Below are the surface energy and mean nearest-neighbour distance of 6 films that contain cadmium. They were calculated with the chgnet package, using CHGNet 0.3.0+D3(BJ).

```json
[
  {"crystal": "CdS(10-10)", "crystal structure": "wurtzite", "film": "3.6 Å", "surface energy (J/m²)": 0.351, "mean nearest-neighbour distance (Å)": 2.4765},
  {"crystal": "CdZnS2(11-20)", "crystal structure": "P3m1", "film": "6.0 Å", "surface energy (J/m²)": 0.451, "mean nearest-neighbour distance (Å)": 2.3451},
  {"crystal": "CdS2(001)", "crystal structure": "Pa-3", "film": "15.7 Å", "surface energy (J/m²)": 0.379, "mean nearest-neighbour distance (Å)": 2.2955},
  {"crystal": "Cd2SnO4(010)", "crystal structure": "Pbam", "film": "14.9 Å", "surface energy (J/m²)": 0.958, "mean nearest-neighbour distance (Å)": 2.1341},
  {"crystal": "MgZn2CdO4(010)", "crystal structure": "Amm2", "film": "12.0 Å", "surface energy (J/m²)": 1.998, "mean nearest-neighbour distance (Å)": 1.9687},
  {"crystal": "CdSe2O5(001)", "crystal structure": "C2/c", "film": "13.1 Å", "surface energy (J/m²)": 0.304, "mean nearest-neighbour distance (Å)": 1.7837}
]
```

Of all entries, the surface energy of MgZn2CdO4(010) was highest (1.998 J/m²), and that of CdSe2O5(001) was lowest (0.304 J/m²). No clear relation between mean nearest-neighbour distance and surface energy was seen in this table. The mean surface energy was 0.394 J/m² for the 3 crystals that contain sulfur, and 1.087 J/m² for the rest.